### Calculated mean nearest-neighbour distance and work function of films with (001) faces

For 8 films with (001) faces, we report the mean nearest-neighbour distance and work function as obtained from calculations with PBEsol, run in the unnamed plane-wave code.

```
crystal        crystal structure                     film  mean nearest-neighbour distance (Å)  work function (eV)
MgAl2Cu(001)                Cmcm                   14.1 Å                               2.5235                 4.3
BeAu(001)                  P2_13                    7.0 Å                               2.3645                 4.9
HfTi2O5(001)                   –  10 Å, Hf at the surface                               1.9124                 2.6
LuZrS2(001)                    –  11 Å, Zr at the surface                               2.5990                 3.3
AlAu2(001)                     –   9 Å, Au at the surface                               2.7149                 4.8
PdSe2(001)                  Pa-3                    9.5 Å                               2.4505                 4.8
TiPtSi(001)                 Pnma                   18.3 Å                               2.4633                 4.3
CoNi4Si5(001)                  –  14 Å, Co at the surface                               2.2514                 4.6
```

In this table, the work function and the mean nearest-neighbour distance show no clear relation to each other. Among the crystals listed, the largest work function belongs to BeAu(001) (4.9 eV) and the smallest work function to HfTi2O5(001) (2.6 eV).